Gap between filled and empty levels, maximum atomic spin moment, defect formation energy and maximum shift of a host atom in a set of point defects in crystals that contain titanium

Here I have collected gap between filled and empty levels, maximum atomic spin moment, defect formation energy and maximum shift of a host atom for 9 point defects in crystals that contain titanium. All values were calculated with r2SCAN, using VASP 6.6.1.

| crystal | crystal structure | defect | gap between filled and empty levels (eV) | max. spin moment of an atom (μB) | defect formation energy (eV) | max. shift of a host atom (Å) |
|---|---|---|---|---|---|---|
| ZrHfTiGeO8 | I-4 | Cu interstitial, cell of 25 atoms | 0.224 | 0.791 | 4.75 | 0.37 |
| BaTiB2O6 | R-3 | B vacancy, cell of 29 atoms | 0.666 | 0.702 | 10.51 | 0.28 |
| Zr2HfTiO8 | I-4 | Zr vacancy (4-fold site), cell of 23 atoms | 0.510 | 0.605 | 17.33 | 0.48 |
| TiCd2SnO6 | R3 | Ti vacancy, cell of 39 atoms | 0.000 | 0.605 | 16.01 | 0.30 |
| BaTiO3 | Pm | Ti vacancy, cell of 29 atoms | 0.000 | 0.536 | 15.51 | 0.34 |
| Mg2TiSiO6 | R3 | Mg-on-Ti antisite, cell of 40 atoms | 0.000 | 0.257 | 6.91 | 0.10 |
| Ba3ZrTi2O9 | Amm2 | Ba vacancy (site 1 of 2), cell of 29 atoms | 0.000 | 0.219 | 9.75 | 0.11 |
| NaTi2BiO6 | R3 | Na vacancy, cell of 39 atoms | 0.393 | 0.170 | 4.79 | 0.15 |
| TiC | zinc blende | Cu interstitial, cell of 55 atoms | 0.000 | 0.038 | -0.34 | 0.13 |

Of all entries, the Cu interstitial in ZrHfTiGeO8 shows the largest maximum atomic spin moment (0.791 μB) and the Cu interstitial in TiC the smallest (0.038 μB). Crystals with a larger maximum atomic spin moment tend to have a larger maximum shift of a host atom as well, though not in every case. The B vacancy in BaTiB2O6 and the Ti vacancy in BaTiO3 go against this tendency. The B vacancy in BaTiB2O6 has the larger maximum atomic spin moment (0.702 μB against 0.536 μB), yet its maximum shift of a host atom is smaller (0.28 Å against 0.34 Å).